### Crystals of space group P3m1 that contain selenium: minimum direct gaps

Below are minimum direct gaps of 8 crystals of space group P3m1 that contain selenium. None of the values is measured. They were computed in Quantum ESPRESSO 7.5 with LDA. Structure relaxation used a different method: rev-vdW-DF2. Unlike the other columns, the mean atomic mass is taken from the formula.

\begin{tabular}{lrr}
\hline
crystal & mean atomic mass (u) & minimum direct gap (eV) \\
\hline
Sc2Ge2Se2S3 & 54.37 & 0.813 \\
TiSn3Se5S3 & 74.59 & 0.339 \\
ZrSn3Se5S3 & 78.20 & 0.794 \\
HfSn3Se5S3 & 85.47 & 0.824 \\
MgPbSe2 & 97.36 & 1.274 \\
ZnPbSe2 & 107.63 & 0.702 \\
W4Te5Se3 & 134.19 & 0.862 \\
HgPbSe2 & 141.43 & 0.497 \\
\hline
\end{tabular}

There is no clear pattern between the mean atomic mass and the minimum direct gap in this data.

These calculations do not show whether all of these crystals can be made. Some exist only on paper.